Table of formation energy, band gap and effective electron mass for crystals of space group P1

GPAW calculations at the r2SCAN level gave the formation energy, band gap and effective electron mass of the 9 crystals of space group P1 listed here. The mean atomic mass is not a calculated result but follows from the formula.

| crystal | mean atomic mass (u) | formation energy (eV/atom) | band gap (eV) | electron mass (mₑ) |
|---|---|---|---|---|
| Al2GaInSb4 | 90.7 | -0.2502 | 0.74 | 0.076 |
| Zn2CdSe2S | 72.2 | -0.8439 | 1.68 | 0.139 |
| In2CdSeS3 | 73.9 | -0.7796 | 1.78 | 0.197 |
| AlAgTeS | 73.6 | -0.6425 | 1.53 | 0.210 |
| NaAg3Ge2S6 | 57.0 | -0.4755 | 1.34 | 0.237 |
| Mg5ZnAl4N8 | 22.6 | -1.0287 | 3.07 | 0.289 |
| AlIn5WO12 | 51.4 | -2.0917 | 2.92 | 0.304 |
| SiGe3N4O2 | 33.4 | -0.9140 | 3.86 | 0.374 |
| LuScSiGeO7 | 39.3 | -3.0909 | 5.23 | 0.520 |

The effective electron mass is largest for LuScSiGeO7 (0.520 mₑ) and smallest for Al2GaInSb4 (0.076 mₑ). As a rule, a larger effective electron mass goes with a larger band gap in this table. Compare NaAg3Ge2S6 and Zn2CdSe2S: the effective electron mass is 0.237 mₑ against 0.139 mₑ, the band gap 1.34 eV against 1.68 eV, so NaAg3Ge2S6 combines a larger effective electron mass with a band gap that is smaller. The effective electron mass averages 0.399 mₑ over the 3 crystals that contain oxygen and 0.191 mₑ over all others.